### Crystals of three elements compared by formation energy, product of resistivity and mean free path and electron mean free path at 300 K

All values in the table are calculated. They cover the formation energy, product of resistivity and mean free path and electron mean free path at 300 K of 8 crystals of three elements and come from r2SCAN runs in the unnamed code.

```
crystal            formation energy (eV/atom)  resistivity × mean free path (×10⁻¹⁶ Ω m²)  electron mean free path at 300 K (nm)
TaSiSb (P4/nmm)                         -0.32                                       41.65                                   14.7
Ru2SiGe (P4/mmm)                        -0.41                                       16.01                                   34.4
VMoSi4 (C2/m)                           -0.43                                       16.98                                   10.0
TiAl2Ni (P4/mmm)                        -0.59                                       13.39                                   11.2
Al2CuIr (Heusler)                       -0.64                                        8.47                                    9.8
TiAlRu2 (Heusler)                       -0.84                                        8.45                                    4.0
Ti2TaC3 (Immm)                          -1.01                                       10.85                                    7.5
Sc3GaO (Pm-3m)                          -1.66                                       14.26                                    4.6
```

TaSiSb has the largest product of resistivity and mean free path in the table (41.65 ×10⁻¹⁶ Ω m²), and TiAlRu2 the smallest product of resistivity and mean free path (8.45 ×10⁻¹⁶ Ω m²). On the whole, the product of resistivity and mean free path is larger where the electron mean free path at 300 K is longer. Compare Al2CuIr and Sc3GaO: 9.8 nm against 4.6 nm for the electron mean free path at 300 K, but 8.47 ×10⁻¹⁶ Ω m² against 14.26 ×10⁻¹⁶ Ω m² for the product of resistivity and mean free path, so the product of resistivity and mean free path of Al2CuIr is smaller despite its longer electron mean free path at 300 K. Splitting the table, the 3 crystals that contain silicon give a mean product of resistivity and mean free path of 24.88 ×10⁻¹⁶ Ω m², the remainder 11.08 ×10⁻¹⁶ Ω m².